### Calculated change in volume per atom and maximum gap near the Fermi level of point defects in crystals that contain indium

Here we compare 11 point defects in crystals that contain indium. For each, the table gives the change in volume per atom and maximum gap near the Fermi level. These were calculated with PBEsol, using VASP.

| crystal | crystal structure | defect | change in volume (%) | max. gap near the Fermi level (eV) |
|---|---|---|---|---|
| ZnIn4CdS8 | I-4m2 | Pb-doped, cell of 28 atoms | 1.6 | 0.22 |
| Al2GaIn5N8 | Cm | 20% Ge | -2.3 | 0.45 |
| Al3In5AsP7 | Cm | 20% Pb | 2.3 | 0.27 |
| Ba2LiInO4 | P4/mmm | 25% La | 0.1 | 1.51 |
| ScInN2 | P3m1 | Sn-doped, −1% biaxial strain in the (0001) plane, cell of 36 atoms | 0.8 | 1.24 |
| Ga2InP3 | I-4m2 | 6.67% Si | 0.4 | 1.00 |
| Al7InN8 | P3m1 | 12.5% C | 1.3 | 1.51 |
| Ga2InN3 | P3m1 | Mg-doped, cell of 24 atoms | -1.9 | 0.86 |
| ScAl2InN4 | I-4 | Sn-doped, −1% biaxial strain in the (001) plane, cell of 32 atoms | 0.5 | 2.26 |
| AlInO3 | R32 | S-doped, cell of 40 atoms | 3.4 | 1.98 |
| AlInAsP | R3m | Zn-doped, −1.5% biaxial strain in the (0001) plane, cell of 28 atoms | -0.5 | 0.75 |

The change in volume per atom and the maximum gap near the Fermi level show no clear relation in this table. The change in volume per atom is largest for S-doped AlInO3 (3.4 %). It is smallest for Al2GaIn5N8 with 20% Ge (-2.3 %). Among the crystals that contain gallium, 3 in all, the mean change in volume per atom is -1.3 %. Among the remaining ones it is 1.2 %.